# Calculated maximum atomic spin moment and degree of spin polarisation near the Fermi level of crystals of space group P3m1

Below are 16 crystals of space group P3m1 with their maximum atomic spin moment and degree of spin polarisation near the Fermi level. All values were calculated with WC in FLEUR. Bear in mind that the structures were relaxed with a different method, PBEsol, before these runs.

```
crystal   max. spin moment of an atom (μB)  degree of spin polarisation (%)
NiCu                                  0.44                            60.35
NiAg                                  0.56                            65.34
AlCoCu                                0.88                            41.52
AlCo                                  1.24                            41.54
CoNiRu                                1.33                            19.65
CoCu                                  1.59                            43.10
CoNiPt                                1.83                            69.15
MnWAsP                                1.86                             1.87
CoNiPt2                               1.96                            64.91
CrFeAsP                               2.01                            28.27
HfNbCrN3                              2.05                             9.00
TiVCrN3                               2.09                             4.46
Fe3CoNi2                              2.14                             6.76
FeCo8Ni                               2.17                            49.32
Fe2CoPd                               2.71                            64.97
EuZn2AsP                              6.72                            93.88
```

Of all the crystals here, EuZn2AsP has the highest degree of spin polarisation near the Fermi level (93.88 %) and MnWAsP the lowest (1.87 %). The degree of spin polarisation near the Fermi level does not follow the maximum atomic spin moment in any clear way in this set. Compare Fe3CoNi2 and FeCo8Ni: nearly equal in maximum atomic spin moment (2.14 μB, 2.17 μB), yet clearly apart in degree of spin polarisation near the Fermi level (6.76 %, 49.32 %). Averaged over the 3 crystals that contain chromium, the degree of spin polarisation near the Fermi level is 13.91 %. For the others it is 47.87 %.